### Calculated outward shift of the neighbours and maximum shift of a host atom for point defects in crystals that contain ruthenium

We ran MACE-MPA-0+D3(BJ) calculations in MACE 0.3.16 for 6 point defects in crystals that contain ruthenium, and the table gives their outward shift of the neighbours and maximum shift of a host atom.

| crystal | crystal structure | defect | mean outward shift of neighbours (Å) | max. shift of a host atom (Å) |
|---|---|---|---|---|
| KBa3Ru2O9 | P6_3/mmc | Ru vacancy, cell of 29 atoms | 0.5 | 0.692 |
| CaRu2O6 | P-31m | Ca-on-Ru antisite, cell of 27 atoms | 0.3 | 0.310 |
| Ru2Bi2O7 | Fd-3m | Bi-on-Ru antisite, cell of 44 atoms | 0.2 | 0.282 |
| LiRuBi2O6 | P2_1/c | Li vacancy, cell of 39 atoms | 0.1 | 0.190 |
| Ba2Sr2RuMoO8 | Amm2 | Ba-on-Sr antisite (site 2 of 2), cell of 28 atoms | 0.1 | 0.083 |
| Al2Ru | I4/mmm | Ru vacancy, cell of 26 atoms | 0.0 | 0.072 |

No crystal here exceeds the maximum shift of a host atom of the Ru vacancy in KBa3Ru2O9, which is 0.692 Å, and none falls below that of the Ru vacancy in Al2Ru, which is 0.072 Å. In most pairs, the crystal with the larger outward shift of the neighbours also has the larger maximum shift of a host atom.